**Electron affinity, minimum direct gap and ionisation energy of films with (100) faces**

For 9 films with (100) faces we calculated the electron affinity, minimum direct gap and ionisation energy with PBEsol, using VASP. The results are collected in the table below. Keep in mind that the geometries come from an earlier relaxation with PBE.

| crystal | crystal structure | film | electron affinity (eV) | minimum direct gap (eV) | ionisation energy (eV) |
|---|---|---|---|---|---|
| BiF3(100) | Pnma | 9.8 Å | 3.3 | 4.44 | 7.711 |
| TiO2(100) | I4_1/amd | 7.6 Å | 4.9 | 2.75 | 7.237 |
| HfSnO4(100) | P-42_1m | 4.8 Å | 5.6 | 2.24 | 7.836 |
| ZnCd2Se3(100) | I-4m2 | 4.3 Å | 3.8 | 1.92 | 5.745 |
| Si3Ge2Sn(100) | Imm2 | 4.1 Å, H-capped | 3.4 | 1.46 | 4.827 |
| SnO2(100) | rutile | 12.1 Å | 6.7 | 1.27 | 7.994 |
| BaSn2PbO6(100) | I-42m | 8.8 Å | 4.8 | 1.22 | 5.797 |
| Cd3TeSeS(100) | Imm2 | 8.9 Å | 4.4 | 1.11 | 5.473 |
| RbCuTe(100) | P4/nmm | 7.1 Å | 2.2 | 0.94 | 3.067 |

Sorting by ionisation energy and by electron affinity gives broadly similar orders, since crystals with a higher ionisation energy tend to have a larger electron affinity. A counterexample: BiF3(100) (ionisation energy 7.711 eV, electron affinity 3.3 eV) and Cd3TeSeS(100) (ionisation energy 5.473 eV, electron affinity 4.4 eV). The ionisation energy of BiF3(100) is higher, yet its electron affinity is smaller. BiF3(100) and HfSnO4(100) have nearly the same ionisation energy (7.711 eV and 7.836 eV), but clearly different electron affinity: 3.3 eV against 5.6 eV. Of the crystals listed, SnO2(100) has the largest electron affinity (6.7 eV) and RbCuTe(100) has the smallest electron affinity (2.2 eV).